Calculated substitution energy, distance to the site's neighbours and change in volume per atom of point defects in crystals that contain tin

For 7 point defects in crystals that contain tin, the substitution energy, distance to the site's neighbours and change in volume per atom were calculated in CP2K at the PBE+D3 level and are listed in the table.

```
crystal	crystal structure	defect	substitution energy (eV)	mean distance to neighbours (Å)	change in volume (%)
Sn2TeS3	R-3m	P-doped, cell of 24 atoms	1.4	2.620	-2.1
CdSn5O6	Pmm2	Sb-doped, cell of 24 atoms	0.7	2.145	-1.3
Sn4Te3Se2S3	Pm	Cl-doped, cell of 24 atoms	-0.9	2.885	0.5
ZnSnTe2	R3m	In-doped, cell of 28 atoms	0.3	2.846	1.2
Si5SnC6	Cm	B-doped, cell of 24 atoms	1.6	1.992	1.7
Sn2TeSeS2	P3m1	Bi-doped, −0.75% biaxial strain in the (0001) plane, cell of 24 atoms	-0.3	3.010	3.6
Ge2SnN4	Imma	Si-doped, cell of 28 atoms	1.5	2.124	7.7
```

Sorting by distance to the site's neighbours roughly reverses the order by substitution energy: a larger distance to the site's neighbours mostly goes with a lower substitution energy. P-doped Sn2TeS3 and Sb-doped CdSn5O6 break the pattern. P-doped Sn2TeS3 has the larger distance to the site's neighbours, 2.620 Å to 2.145 Å, but its substitution energy is higher, 1.4 eV to 0.7 eV. The highest substitution energy in the table belongs to B-doped Si5SnC6 (1.6 eV), the lowest to Cl-doped Sn4Te3Se2S3 (−0.9 eV). The defects are neutral, and their energies are for atoms exchanged with the pure elements.